The table below lists the mean nearest-neighbour distance and formation energy of 9 crystals of space group I4mm, all calculated with PBE in VASP 6.6.1.

```
crystal        mean nearest-neighbour distance (Å)  formation energy (eV/atom)
KYZn6P5                                     2.5714                       -0.34
Cs2SnI5Cl                                   3.0991                       -1.13
VW2Si5Ge                                    2.5964                       -0.31
LaAl3Pt                                     2.6413                       -0.86
ScZr2HfCu4Si8                               2.5497                       -0.48
WMoO5                                       1.8820                       -1.89
PdPt3SiGe3                                  2.5231                       -0.43
VCoRuSi6                                    2.3993                       -0.30
Zn2FeRu3Si2                                 2.5093                       -0.29
```

Comparing the mean nearest-neighbour distance with the formation energy, no clear trend emerges across these crystals. Of all the entries, Zn2FeRu3Si2 reaches the highest formation energy (-0.29 eV/atom), while WMoO5 has the lowest formation energy (-1.89 eV/atom). Averaged over the 5 crystals that contain silicon, the formation energy is -0.36 eV/atom. For the remaining crystals it is -1.05 eV/atom.